This entry collects effective hole mass, effective electron mass and minimum direct gap for 12 crystals of space group Amm2. The values come from r2SCAN+rVV10 calculations carried out in VASP. The mean atomic mass is not a calculated result but follows directly from the formula.

| crystal | hole mass (mₑ) | electron mass (mₑ) | mean atomic mass (u) | minimum direct gap (eV) |
|---|---|---|---|---|
| InB5P3N3 | 0.193 | 0.2 | 25.32 | 0.689 |
| GaB5P3N3 | 0.229 | 0.2 | 21.56 | 0.794 |
| AlB5P3N3 | 0.247 | 0.3 | 18.00 | 0.825 |
| Ge2SeS | 0.118 | 0.3 | 64.07 | 0.969 |
| SnPbSeS | 0.169 | 0.2 | 109.24 | 1.007 |
| GaB2PN2 | 0.719 | 0.4 | 25.06 | 1.276 |
| Al2B4As3N3 | 0.570 | 0.6 | 30.33 | 1.287 |
| Al2B4P3N3 | 0.622 | 0.6 | 19.35 | 1.550 |
| CrWO6 | 1.477 | 0.6 | 41.48 | 1.859 |
| CrMoO6 | 1.466 | 0.9 | 30.49 | 2.066 |
| Y3BiSe2O4 | 0.642 | 0.9 | 69.76 | 2.568 |
| NaLiTa2O6 | 1.610 | 0.5 | 48.78 | 3.379 |

The effective hole mass and the minimum direct gap tend to go up and down together across the table. Ge2SeS and InB5P3N3 run against this trend. The minimum direct gap of Ge2SeS is larger (0.969 eV versus 0.689 eV), while its effective hole mass is smaller (0.118 mₑ versus 0.193 mₑ).